Each of the 10 crystals that contain phosphorus in the table was calculated with MACE-MPA-0+D3(BJ) in MACE, and the columns give the Poisson's ratio and volume per atom that came out.

```
crystal	structure	Poisson's ratio	volume per atom (Å³)
In6SbAs2P3	Cm	0.335	28.034
Zn3In3As2PTe3	Cm	0.333	27.983
GaIn3AsP3	Pm	0.321	25.142
Ga4SbAsP2	P-42m	0.279	22.762
Ga6SbAs2P3	Cm	0.282	22.362
Al6SbAs2P3	Cm	0.314	22.130
Ge2AsP	Cm	0.264	21.884
Al2Ga2InP5	Pm	0.302	21.300
AsP2H5O10	P-1	0.227	9.921
Li2TaPO6	R3	0.268	9.544
```

A higher Poisson's ratio is usually found in the crystals with a larger volume per atom, although not in every case. An example that breaks the trend is Ga4SbAsP2, which has a larger volume per atom than Al6SbAs2P3 (22.762 Å³ and 22.130 Å³) but a Poisson's ratio that is lower (0.279 and 0.314).

Along the series Al6SbAs2P3 0.314, Ga6SbAs2P3 0.282, In6SbAs2P3 0.335, only one element changes, moving down a group of the periodic table, but the Poisson's ratio does not change in one direction throughout. In6SbAs2P3 has the highest Poisson's ratio in the table, at 0.335, and AsP2H5O10 has the lowest Poisson's ratio, at 0.227. The 4 crystals that contain indium have a mean Poisson's ratio of 0.323, the others one of 0.272.

Calculations of this kind do not tell us whether all of these crystals can actually be made. Some of them exist only on paper.